## Crystals that contain phosphorus: mean nearest-neighbour distance and minimum direct gap

The following table collects the calculated mean nearest-neighbour distance and minimum direct gap of 8 crystals that contain phosphorus. The calculations were carried out in the unnamed plane-wave code at the r2SCAN+D3(BJ) level. No calculation enters the mean atomic mass, which is given by the formula of each crystal.

| crystal | structure | mean atomic mass (u) | mean nearest-neighbour distance (Å) | minimum direct gap (eV) |
|---|---|---|---|---|
| AlP | zinc blende | 29.0 | 2.3629 | 4.013 |
| Al3AsP2 | P3m1 | 36.3 | 2.3746 | 2.915 |
| Al2GaAsP2 | Imm2 | 43.4 | 2.3784 | 1.977 |
| Al2GaAs2P | Cm | 50.8 | 2.3897 | 1.934 |
| MgGeP2 | I-42d | 39.7 | 2.3736 | 1.690 |
| AgPO3 | Fd-3m | 37.4 | 1.8471 | 1.560 |
| BaCdPF | P4/nmm | 74.9 | 2.6636 | 1.451 |
| RuP3 | P-1 | 48.5 | 2.2191 | 1.363 |

Crystals with a higher mean atomic mass tend to have a smaller minimum direct gap. The tendency does not hold for Al2GaAsP2 and AgPO3. With a mean atomic mass of 43.4 u, Al2GaAsP2 exceeds AgPO3 (37.4 u), but the minimum direct gap of Al2GaAsP2, 1.977 eV, is larger than that of AgPO3, 1.560 eV. Of the crystals listed, 4 contain aluminium. Their mean minimum direct gap is 2.710 eV, while that of the others is 1.516 eV.